The electron affinity and band gap reported here for 13 single layers are calculated values. I obtained them with LDA, as implemented in VASP, and list them in the table. The structures used here had been relaxed with PBEsol in advance.

| crystal | electron affinity (eV) | band gap (eV) |
|---|---|---|
| SbCl3 | 4.574 | 2.72 |
| NaSbBr4 | 4.971 | 1.92 |
| BiSbS3 | 5.435 | 0.64 |
| WTeSe | 3.670 | 1.41 |
| WSeS | 3.907 | 1.70 |
| TaNbSe2S2I4 | 3.948 | 1.32 |
| SnO | 3.221 | 2.42 |
| Ge3Sn3Se8S4 | 5.749 | 0.26 |
| GeSn2Se4S2 | 5.691 | 0.43 |
| Hf2PtSnS8 | 5.568 | 0.87 |
| Sn3Se4S2 | 5.472 | 0.77 |
| ScBiTe2Se | 4.941 | 0.65 |
| GaTe | 3.793 | 1.38 |

I observe a general tendency for the electron affinity to be smaller in crystals whose band gap is larger, with some exceptions. I find a departure from this tendency in SbCl3 and WTeSe. The band gap is 2.72 eV for SbCl3 and 1.41 eV for WTeSe, so it is larger for SbCl3, yet the electron affinity of SbCl3, 4.574 eV, is larger than the 3.670 eV of WTeSe. The 7 crystals that contain sulfur have a mean electron affinity of 5.110 eV, compared with 4.195 eV for the remaining ones.